Crystals that contain hafnium: calculated mean nearest-neighbour distance, Debye temperature and bulk modulus

Using UPET with PET-MAD-S 1.6, the mean nearest-neighbour distance, Debye temperature and bulk modulus were calculated for 11 crystals that contain hafnium, and the table below presents them side by side.

```
crystal            mean nearest-neighbour distance (Å)  elastic Debye temperature (K)  bulk modulus (GPa)
Hf2Zn (I4/mmm)                                   2.883                         237.49              105.36
HfVRe (Imma)                                     2.735                         275.30              177.99
Hf3P4 (C2/m)                                     2.568                         354.96               81.96
HfO2 (fluorite)                                  2.188                         495.98              268.60
ZrHfN2 (P4/nmm)                                  2.262                         517.81              216.39
HfTaNbC3 (Imm2)                                  2.240                         552.53              257.14
Hf2NbVN4 (P-6m2)                                 2.182                         613.92              265.38
Ca3ZrHf2N6 (C2/m)                                2.294                         617.35              174.17
ZrHfNb2N4 (Pmm2)                                 2.229                         636.32              239.90
HfVB2 (Pmc2_1)                                   2.077                         641.83              200.07
HfTiNb2N4 (Pmm2)                                 2.161                         671.18              235.40
```

As a tendency, the crystals whose mean nearest-neighbour distance is larger show a lower bulk modulus, even if a few do not fit. HfTaNbC3 and HfVB2 run against this tendency. HfTaNbC3 has the larger mean nearest-neighbour distance (2.240 Å against 2.077 Å), while its bulk modulus of 257.14 GPa is higher than the 200.07 GPa of HfVB2. Averaged over the 4 crystals that contain niobium, the bulk modulus comes to 249.45 GPa. The remaining crystals give a mean of 174.93 GPa.